### Crystals of space group R-3m: calculated shear modulus and transverse speed of sound

The following table gives calculated values of shear modulus and transverse speed of sound for 13 crystals of space group R-3m. The calculations were carried out in VASP at the PBEsol level.

```
crystal   shear modulus (GPa)  transverse speed of sound (km/s)
Nb2VB6                  223.2                              5.90
K3Cu3As2                 13.3                              1.83
HfTi2B6                 260.2                              6.08
TaNbC2                  226.2                              4.48
GaAs                     40.6                              2.79
Ta2MoB6                 192.8                              4.23
KClF2                     7.0                              1.61
Li4SeS                   29.8                              3.55
TaPd                     74.0                              2.23
Y2ScInN4                108.6                              4.17
Y2ScGaN4                 86.2                              3.82
BaTiF6                   25.5                              2.40
Y2ScAlN4                115.5                              4.67
```

On the whole, the shear modulus is higher where the transverse speed of sound is higher, even if not every pair of crystals follows this pattern. One pair that departs from this trend is Li4SeS and TaPd. Although the transverse speed of sound of Li4SeS is higher (3.55 km/s compared with 2.23 km/s), its shear modulus of 29.8 GPa is lower than the 74.0 GPa found for TaPd. At the upper end of the shear modulus values stands HfTi2B6 with 260.2 GPa, and at the lower end stands KClF2 with 7.0 GPa. Averaged over the 3 crystals that contain boron, the shear modulus comes to 225.4 GPa, compared with 72.7 GPa for the others. In Y2ScAlN4 115.5 GPa, Y2ScGaN4 86.2 GPa, Y2ScInN4 108.6 GPa, where only one element changes from one member of its group to the next, the shear modulus does not vary monotonically.